## Comparison of crystals of three elements by density and volume per atom

We calculated the density and volume per atom of 12 crystals of three elements with PBE in the unnamed code and list the results below. The mean atomic mass is not a calculated result but follows directly from the chemical formula. Densities from PBE are usually slightly too low, as its volumes are slightly larger than measured.

| crystal | mean atomic mass (u) | density (g/cm³) | volume per atom (Å³) |
|---|---|---|---|
| Mg5ZrN2 (P4/mmm) | 30.10 | 1.5 | 33.25 |
| TlBTe2 (P-6m2) | 117.60 | 6.3 | 31.13 |
| K3TaO3 (P4mm) | 49.46 | 2.8 | 29.03 |
| ScSnSe3 (cubic perovskite) | 80.12 | 4.8 | 27.49 |
| TaAu3P (P4mm) | 160.57 | 10.4 | 25.66 |
| Ti2CdSb3 (P-4m2) | 95.57 | 7.2 | 21.94 |
| NaWF2 (P6/mmm) | 61.21 | 5.2 | 19.54 |
| Sc3BP2 (I4/mmm) | 34.60 | 3.3 | 17.55 |
| Al3RuGe2 (P4mm) | 54.55 | 5.4 | 16.85 |
| LaAl3N2 (I4mm) | 41.31 | 4.3 | 15.99 |
| PdIrSi4 (P4/mmm) | 68.50 | 7.2 | 15.86 |
| Y2ZnB4 (P4/mmm) | 40.92 | 5.0 | 13.64 |

Among these crystals, the volume per atom is largest for Mg5ZrN2 (33.25 Å³) and smallest for Y2ZnB4 (13.64 Å³). Across the table, the volume per atom varies without evident dependence on the density. In g/cm³, the density is 1.6605 times the mean atomic mass in u divided by the volume per atom in Å³.